Below are 10 films that contain magnesium. For each one, the table gives ionisation energy, band gap and electron affinity. The values come from r2SCAN calculations in VASP. Before these calculations, the structures had been relaxed with PBEsol.

```
crystal,crystal structure,film,ionisation energy (eV),band gap (eV),electron affinity (eV)
MgF2(110),rutile,13.1 Å,9.4,6.85,2.537
MgGeO3(100),C2/m,18.5 Å,8.3,3.44,4.862
MgGaInO4(11-20),R3m,6.7 Å,6.3,2.32,4.025
MgZnSeS(11-20),R3m,8.0 Å,6.3,3.03,3.260
MgTe(11-20),wurtzite,11.4 Å,6.2,3.32,2.857
MgS(001),rock salt,15.5 Å,5.7,3.47,2.251
MgHgTeSe(11-20),R3m,11.1 Å,5.6,1.32,4.259
MgO(110),rock salt,6.0 Å,4.9,2.54,2.372
MgSiN2(11-20),P3m1,9.3 Å,4.8,2.15,2.696
Mg2CdO3(100),C2/m,19.8 Å,4.8,2.29,2.539
```

The largest band gap in the table belongs to MgF2(110). The smallest belongs to MgHgTeSe(11-20). Band gap and ionisation energy tend to go together. Where the band gap is larger, the ionisation energy is usually higher too. Compare MgS(001) with MgGaInO4(11-20). MgS(001) has the larger band gap: 3.47 eV against 2.32 eV. Its ionisation energy is lower, though: 5.7 eV against 6.3 eV. MgGeO3(100) and MgS(001) have nearly the same band gap: 3.44 eV and 3.47 eV. Their ionisation energy differs clearly: 8.3 eV against 5.7 eV.